**Crystals of space group P3m1: effective electron mass, effective hole mass and band gap**

Calculations with PBE in SIESTA 5.4.2 provided the effective electron mass, effective hole mass and band gap of 12 crystals of space group P3m1, which are summarized in the table below.

```
crystal	electron mass (mₑ)	hole mass (mₑ)	band gap (eV)
Zn2TeS	0.13	0.26	0.43
ZnHg2Pb3Te6	0.20	0.27	0.46
Mg2Cd2HgSe5	0.09	0.25	0.50
Si7SnC8	0.37	0.57	0.56
Mg2Cd2HgTe5	0.09	0.23	0.64
Mg2Cd2HgS5	0.17	0.43	0.88
Y5GaN6	0.33	0.29	0.89
YGa2N3	0.16	1.30	1.21
YGaBN3	0.23	0.60	1.32
Be3CdSe2S2	0.32	0.68	2.24
Ba2SrZr2SnO9	0.81	1.21	3.81
LaYO3	1.02	1.11	4.00
```

The 4 crystals that contain mercury have a mean effective electron mass of 0.14 mₑ, the others one of 0.42 mₑ. When the crystals are compared pairwise, the one with the larger band gap mostly has the larger effective electron mass too. Not every pair follows the rule. For YGa2N3 the band gap is 1.21 eV and for Si7SnC8 it is 0.56 eV, yet the effective electron mass of YGa2N3 (0.16 mₑ) is smaller than that of Si7SnC8 (0.37 mₑ).